This brief covers 9 films that contain oxygen. Their work function and density of states near the Fermi level were calculated with PBEsol, run in Quantum ESPRESSO. Each structure had first been relaxed with PBE.

| crystal | crystal structure | film | work function (eV) | DOS within 0.2 eV of the Fermi level (states/eV per atom) |
|---|---|---|---|---|
| Ba2PdO3(100) | – | 10 Å, Ba at the surface | 2.509 | 0.30 |
| Na2CuO2(010) | Immm | 9.1 Å | 3.108 | 0.29 |
| Ba6Pd5Pb4O15(100) | – | 10 Å, Pb at the surface | 4.109 | 0.28 |
| W2SeO3(100) | – | 10 Å, Se at the surface | 4.123 | 0.45 |
| Ir5Se2O8(100) | – | 11 Å, Se at the surface | 4.986 | 0.69 |
| TiNbO4(010) | Cmmm | 3.4 Å | 5.273 | 0.56 |
| Ir5S2O8(100) | – | 11 Å, S at the surface | 5.399 | 0.61 |
| CuO(101) | P4_2/mmc | 10.3 Å | 5.511 | 0.61 |
| IrO2(100) | – | 11 Å, O at the surface | 6.158 | 0.81 |

Values of density of states near the Fermi level range from 0.28 states/eV per atom for Ba6Pd5Pb4O15(100) to 0.81 states/eV per atom for IrO2(100). Where the density of states near the Fermi level is higher, the work function is mostly larger too.

Compare Ba2PdO3(100) with Ba6Pd5Pb4O15(100): the density of states near the Fermi level is 0.30 states/eV per atom against 0.28 states/eV per atom, so higher for Ba2PdO3(100), while the work function of Ba2PdO3(100) is smaller, 2.509 eV against 4.109 eV. The 3 crystals that contain iridium have a mean density of states near the Fermi level of 0.70 states/eV per atom, against 0.42 states/eV per atom for the others.